### Crystals of space group Cc that contain selenium: lattice parameter c, density and volume per atom

For this exercise I calculated the lattice parameter c, density and volume per atom of 6 crystals of space group Cc that contain selenium with PET-OMat-S+D3(BJ), running UPET, and collected the results in the table below. Only the mean atomic mass is not a calculated result here. The formula determines it.

```
crystal,c (Å),density (g/cm³),volume per atom (Å³),mean atomic mass (u)
Ga2Te2Se,7.1303,5.44,28.911,95
Hg2SeS,8.2060,7.67,27.719,128
BiSbSe3,7.3522,7.02,26.852,114
Ga2Se3,6.6650,5.10,24.524,75
Al2Se3,7.3252,3.97,24.360,58
GaCuSeS,6.5880,5.08,19.962,61
```

I can sort the table by mean atomic mass or by density and get the same sequence of crystals either way. The density ranges from 3.97 g/cm³ for Al2Se3 up to 7.67 g/cm³ for Hg2SeS.